Table of density and mean nearest-neighbour distance for crystals that contain gold

I calculated the density and mean nearest-neighbour distance of 12 crystals that contain gold with SevenNet-l3i5 in SevenNet 0.13.0, and the table below lists the results. The mean atomic mass is determined by the formula and is not a computed result.

| crystal | structure | density (g/cm³) | mean nearest-neighbour distance (Å) | mean atomic mass (u) |
|---|---|---|---|---|
| AuW | CsCl type | 18.58 | 2.807 | 190 |
| Au3Pd | C2/m | 16.64 | 2.864 | 174 |
| Au8Ge3Pb | P-4m2 | 13.07 | 2.832 | 167 |
| BeAu | P2_13 | 12.96 | 2.481 | 103 |
| InNiAu | P6_3/mmc | 12.34 | 2.679 | 123 |
| CuAu2Sn3 | P-3m1 | 10.11 | 2.754 | 136 |
| GaAuTe2 | P4/nmm | 8.54 | 2.804 | 130 |
| GaAuO3 | C2/c | 8.22 | 2.011 | 63 |
| Au2S3 | Fdd2 | 7.34 | 2.397 | 98 |
| V2CuAuSe4 | P-6m2 | 7.14 | 2.400 | 85 |
| LiAuB2C2 | P-3m1 | 6.92 | 1.885 | 42 |
| Na2Au | I4/mcm | 5.15 | 3.002 | 81 |

Of all entries, Na2Au comes out with the largest mean nearest-neighbour distance (3.002 Å), while LiAuB2C2 has the smallest (1.885 Å). I see the mean nearest-neighbour distance and the mean atomic mass rising together in most cases: a crystal with a larger mean nearest-neighbour distance usually has a higher mean atomic mass. Compare Na2Au with CuAu2Sn3: the first has the larger mean nearest-neighbour distance (3.002 Å against 2.754 Å) and still the lower mean atomic mass (81 u against 136 u). I note that AuW and GaAuTe2 share nearly the same mean nearest-neighbour distance (2.807 Å, 2.804 Å) but differ clearly in mean atomic mass (190 u, 130 u).